The table lists the minimum direct gap, ionisation energy and electron affinity of 7 films with (110) faces, calculated with PBE+D3 in GPAW. The crystal structures were relaxed beforehand with PBE.

| crystal | crystal structure | film | minimum direct gap (eV) | ionisation energy (eV) | electron affinity (eV) |
|---|---|---|---|---|---|
| SnS2(110) | I-42d | 8.7 Å | 1.63 | 6.246 | 4.6 |
| CdTe(110) | zinc blende | 14.0 Å | 1.15 | 5.293 | 4.1 |
| InCuSe2(110) | I-42d | 6.2 Å | 0.97 | 4.961 | 4.1 |
| GaAs(110) | – | 10 Å, As at the surface | 0.95 | 4.963 | 4.1 |
| GaSb(110) | zinc blende | 13.2 Å | 0.55 | 4.503 | 4.1 |
| CsKTe3(110) | Cmc2_1 | 6.9 Å | 1.09 | 4.286 | 3.2 |
| MgO(110) | rock salt | 9.0 Å | 2.05 | 4.678 | 2.6 |

Broadly, ionisation energy and electron affinity rise together, so a higher ionisation energy usually means a larger electron affinity. MgO(110) goes against this: its ionisation energy is higher than that of GaSb(110) (4.678 eV against 4.503 eV), yet its electron affinity is smaller (2.6 eV against 4.1 eV). SnS2(110) has the highest ionisation energy in the table, 6.246 eV, and CsKTe3(110) the lowest, 4.286 eV.